**Computed Fermi velocities, crystals with the Heusler structure that contain nickel**

For 8 crystals with the Heusler structure that contain nickel, the table shows Fermi velocities. These are results of r2SCAN calculations run in GPAW. Crystal structures were relaxed with PBE before these calculations. Mean atomic mass is taken from the formula rather than calculated.

```
crystal  mean atomic mass (u)  mean Fermi velocity (×10⁵ m/s)
MgNi2Sn                  65.1                            6.52
Ni2AgSn                  86.0                            6.42
MgInNi2                  64.1                            5.69
MnNi2Sn                  72.8                            5.58
ScInNi2                  69.3                            5.08
MnInNi2                  71.8                            4.30
MnTlNi2                  94.2                            4.25
MnGaNi2                  60.5                            4.12
```

The Fermi velocity ranges from 4.12 ×10⁵ m/s for MnGaNi2 to 6.52 ×10⁵ m/s for MgNi2Sn. No clear pattern links the Fermi velocity to the mean atomic mass among these crystals. There is no steady trend in the Fermi velocity across MnGaNi2 4.12 ×10⁵ m/s, MnInNi2 4.30 ×10⁵ m/s, MnTlNi2 4.25 ×10⁵ m/s, a series in which one element descends one group.